**Surface energy and mean nearest-neighbour distance across films with (001) faces**

For 11 films with (001) faces, I ran SevenNet-0 calculations in SevenNet and collected the surface energy and mean nearest-neighbour distance in the table below.

```json
[
  {"crystal": "CaSe(001)", "crystal structure": "rock salt", "film": "8.8 Å", "surface energy (J/m²)": 0.32, "mean nearest-neighbour distance (Å)": 2.94},
  {"crystal": "RbF(001)", "crystal structure": "rock salt", "film": "17.2 Å", "surface energy (J/m²)": 0.15, "mean nearest-neighbour distance (Å)": 2.83},
  {"crystal": "NiCu5(001)", "crystal structure": "P2/m", "film": "6.2 Å", "surface energy (J/m²)": 1.22, "mean nearest-neighbour distance (Å)": 2.53},
  {"crystal": "PdSi(001)", "crystal structure": "Pnma", "film": "15.2 Å", "surface energy (J/m²)": 1.13, "mean nearest-neighbour distance (Å)": 2.47},
  {"crystal": "CoCu(001)", "crystal structure": "P2/m", "film": "22.3 Å", "surface energy (J/m²)": 1.53, "mean nearest-neighbour distance (Å)": 2.45},
  {"crystal": "FeCo3(001)", "crystal structure": "P2/m", "film": "8.1 Å", "surface energy (J/m²)": 1.95, "mean nearest-neighbour distance (Å)": 2.41},
  {"crystal": "CoNiSi2(001)", "crystal structure": "P2_1", "film": "13.3 Å", "surface energy (J/m²)": 0.91, "mean nearest-neighbour distance (Å)": 2.31},
  {"crystal": "FeSi(001)", "crystal structure": "P2_13", "film": "4.4 Å", "surface energy (J/m²)": 1.92, "mean nearest-neighbour distance (Å)": 2.30},
  {"crystal": "Hf2TiC3(001)", "crystal structure": "Immm", "film": "14.3 Å", "surface energy (J/m²)": 3.19, "mean nearest-neighbour distance (Å)": 2.22},
  {"crystal": "IrO2(001)", "crystal structure": "rutile", "film": "8.0 Å", "surface energy (J/m²)": 1.65, "mean nearest-neighbour distance (Å)": 1.93},
  {"crystal": "SiGeO4(001)", "crystal structure": "P2_1/c", "film": "9.4 Å", "surface energy (J/m²)": 1.37, "mean nearest-neighbour distance (Å)": 1.74}
]
```

- Of all entries, CaSe(001) has the largest mean nearest-neighbour distance (2.94 Å), while the mean nearest-neighbour distance of SiGeO4(001) is smallest (1.74 Å).
- The surface energy and the mean nearest-neighbour distance tend to move in opposite directions in this table.
- FeCo3(001) has a higher surface energy than SiGeO4(001) (1.95 J/m² vs. 1.37 J/m²), yet the mean nearest-neighbour distance of FeCo3(001) is larger: 2.41 Å vs. 1.74 Å.